# Table of minimum optical phonon frequency, maximum zone-centre phonon frequency without LO shift, elastic constant C33 and mean nearest-neighbour distance for crystals of three elements

Below are minimum optical phonon frequency, maximum zone-centre phonon frequency without LO shift, elastic constant C33 and mean nearest-neighbour distance of 11 crystals of three elements. All values were calculated with PET-OMat-S using UPET.

```json
[
  {"crystal": "MoTe2O9", "structure": "P4/mmm", "min. optical phonon at Γ (cm⁻¹)": -326.81, "max. phonon at Γ, no LO shift (cm⁻¹)": 824.0, "C33 (GPa)": 480.8, "mean nearest-neighbour distance (Å)": 1.91},
  {"crystal": "HfMoN", "structure": "P3m1", "min. optical phonon at Γ (cm⁻¹)": 111.92, "max. phonon at Γ, no LO shift (cm⁻¹)": 538.0, "C33 (GPa)": 377.4, "mean nearest-neighbour distance (Å)": 2.17},
  {"crystal": "TiNbO4", "structure": "I4_1md", "min. optical phonon at Γ (cm⁻¹)": 116.76, "max. phonon at Γ, no LO shift (cm⁻¹)": 630.3, "C33 (GPa)": 343.6, "mean nearest-neighbour distance (Å)": 2.00},
  {"crystal": "CoPdRu2", "structure": "P4/mmm", "min. optical phonon at Γ (cm⁻¹)": 118.14, "max. phonon at Γ, no LO shift (cm⁻¹)": 207.3, "C33 (GPa)": 314.7, "mean nearest-neighbour distance (Å)": 2.59},
  {"crystal": "Si5PbN8", "structure": "I-4", "min. optical phonon at Γ (cm⁻¹)": 125.99, "max. phonon at Γ, no LO shift (cm⁻¹)": 982.8, "C33 (GPa)": 306.8, "mean nearest-neighbour distance (Å)": 1.77},
  {"crystal": "MgFeO2", "structure": "R-3m", "min. optical phonon at Γ (cm⁻¹)": 187.35, "max. phonon at Γ, no LO shift (cm⁻¹)": 510.3, "C33 (GPa)": 277.5, "mean nearest-neighbour distance (Å)": 2.15},
  {"crystal": "Zr2BC", "structure": "R-3m", "min. optical phonon at Γ (cm⁻¹)": 177.99, "max. phonon at Γ, no LO shift (cm⁻¹)": 584.7, "C33 (GPa)": 269.6, "mean nearest-neighbour distance (Å)": 2.38},
  {"crystal": "Co3Pd3Sn2", "structure": "R-3m", "min. optical phonon at Γ (cm⁻¹)": 57.87, "max. phonon at Γ, no LO shift (cm⁻¹)": 210.0, "C33 (GPa)": 208.2, "mean nearest-neighbour distance (Å)": 2.59},
  {"crystal": "Si3Ge3P8", "structure": "P-6", "min. optical phonon at Γ (cm⁻¹)": -133.68, "max. phonon at Γ, no LO shift (cm⁻¹)": 480.6, "C33 (GPa)": 96.5, "mean nearest-neighbour distance (Å)": 2.29},
  {"crystal": "Li2VSe2", "structure": "P-4m2", "min. optical phonon at Γ (cm⁻¹)": 98.98, "max. phonon at Γ, no LO shift (cm⁻¹)": 365.8, "C33 (GPa)": 38.6, "mean nearest-neighbour distance (Å)": 2.56},
  {"crystal": "Sn6BiAs3", "structure": "R-3m", "min. optical phonon at Γ (cm⁻¹)": 22.94, "max. phonon at Γ, no LO shift (cm⁻¹)": 113.7, "C33 (GPa)": 34.3, "mean nearest-neighbour distance (Å)": 2.96}
]
```

The maximum zone-centre phonon frequency without LO shift and the mean nearest-neighbour distance tend to move in opposite directions across the table. Zr2BC and MgFeO2 go against this: Zr2BC has the higher maximum zone-centre phonon frequency without LO shift (584.7 cm⁻¹ against 510.3 cm⁻¹), yet its mean nearest-neighbour distance is larger, 2.38 Å against 2.15 Å.

Phonon table: negative frequencies stand for imaginary ones. Where they appear, the structure is not stable in this arrangement.